We calculated the mean nearest-neighbour distance and work function of 19 films that contain molybdenum. The method was PBEsol, and the runs were done in VASP 6.6.1.

\begin{tabular}{lrrrr}
\hline
crystal & crystal structure & film & mean nearest-neighbour distance (Å) & work function (eV) \\
\hline
MoSiO4(100) & Cmmm & 6.3 Å & 1.8185 & 5.45 \\
Co2MoB4(001) & – & 12 Å, Co at the surface & 1.9227 & 5.14 \\
Mo2SO3(100) & – & 9 Å, S at the surface & 2.0002 & 5.35 \\
MoB(110) & I4\_1/amd & 4.4 Å & 2.0191 & 4.82 \\
TiMoN2(10-10) & P-3m1 & 7.4 Å & 2.0680 & 4.31 \\
ZrMoC2(001) & – & 9 Å, Mo at the surface & 2.1109 & 4.21 \\
Nb4Mo2C3(10-10) & – & 8 Å, Mo at the surface & 2.1186 & 3.80 \\
Co2NiMo2Si4(11-20) & P3m1 & 5.6 Å & 2.2917 & 4.58 \\
CoMo2(101) & I4/mcm & 3.7 Å & 2.3601 & 4.48 \\
ZrIr2MoSi2(010) & Pmc2\_1 & 7.2 Å & 2.4594 & 3.96 \\
MoSi2(0001) & P6\_222 & 8.8 Å & 2.4904 & 4.30 \\
NiMo(101) & P4/mmm & 12.8 Å & 2.5553 & 4.93 \\
WMo5(100) & P2/m & 8.2 Å & 2.5645 & 4.13 \\
RuMo(11-20) & WC type & 6.8 Å & 2.5802 & 4.23 \\
RhMo(11-20) & WC type & 6.9 Å & 2.6102 & 4.32 \\
TiTaMo2(010) & Imm2 & 6.7 Å & 2.6471 & 4.68 \\
Ta2WMo(010) & Immm & 4.6 Å & 2.6496 & 4.75 \\
WMo(010) & Cmme & 6.7 Å & 2.6581 & 4.86 \\
TiMo(110) & CsCl type & 6.6 Å & 2.6637 & 4.71 \\
\hline
\end{tabular}

In the table, TiMo(110) has the largest mean nearest-neighbour distance. That value is 2.6637 Å. At the other end sits MoSiO4(100), with 1.8185 Å. Put the work function next to the mean nearest-neighbour distance. No clear pattern shows up in this set. MoB(110) and WMo(010) almost match in work function: 4.82 eV against 4.86 eV. In mean nearest-neighbour distance they differ clearly: 2.0191 Å against 2.6581 Å.